The following table gives the calculated volume per atom and band gap of 12 crystals of space group P2. The calculations were carried out with PBEsol in VASP 6.6.1.

| crystal | volume per atom (Å³) | band gap (eV) |
|---|---|---|
| GaInSbAs | 28.4 | 0.00 |
| AgAuSn6Bi2 | 25.9 | 0.00 |
| ZrSiPbO6 | 21.0 | 2.20 |
| InCu3O2 | 15.1 | 0.00 |
| HfTiTa2Si8 | 14.5 | 0.00 |
| ZrTaWMoSi8 | 14.3 | 0.00 |
| ZrHfNbMoO8 | 13.4 | 0.00 |
| HfTi2NbO8 | 12.4 | 0.00 |
| ZrSn3O8 | 12.1 | 2.34 |
| HfSi2GeO8 | 10.3 | 3.67 |
| Li6BiSbO8 | 9.9 | 1.98 |
| SiCO4 | 9.6 | 6.39 |

The band gap tends to be smaller where the volume per atom is larger. Comparison of ZrSiPbO6 with HfTi2NbO8 shows a departure from this pattern. The volume per atom of ZrSiPbO6 is larger (21.0 Å³ compared with 12.4 Å³), whereas its band gap is larger (2.20 eV compared with 0.00 eV).